# Results for formation energy, net spin moment per atom and volume per atom of crystals of space group Cm

For 11 crystals of space group Cm, the formation energy, net spin moment per atom and volume per atom were calculated with PBE+U in VASP, and the results are collected in the following table.

```
crystal      formation energy (eV/atom)  net moment per atom (μB)  volume per atom (Å³)
VAgO3                             -1.74                       0.0                  13.1
Cs2Co2As2O7                       -1.66                       0.0                  20.3
Mn3GaInO6                         -2.05                       0.0                  13.1
Co5B3O9F                          -2.01                       0.2                  10.2
Cs6FeCoO5                         -1.40                       0.1                  26.9
Fe5B3O9F                          -2.17                       0.2                  10.7
Mn6FeSbO12                        -1.86                       1.4                  11.1
LiV2Bi3O8                         -1.85                       0.3                  15.3
CsNi2As6O18                       -1.59                       0.1                  17.2
V6AgO15                           -2.18                       0.0                  12.6
KV3AlO8                           -2.60                       0.2                  11.2
```

The formation energy and the volume per atom are broadly related in the same sense, a higher formation energy usually going with a larger volume per atom. An exception is provided by Co5B3O9F and V6AgO15. The formation energy is higher for Co5B3O9F, at -2.01 eV/atom compared with -2.18 eV/atom, yet the volume per atom of Co5B3O9F is smaller, at 10.2 Å³ compared with 12.6 Å³. Another deviation is observed for Fe5B3O9F and KV3AlO8. Of the two, the higher formation energy belongs to Fe5B3O9F, at -2.17 eV/atom against -2.60 eV/atom, whereas the volume per atom of Fe5B3O9F is smaller, at 10.7 Å³ against 11.2 Å³.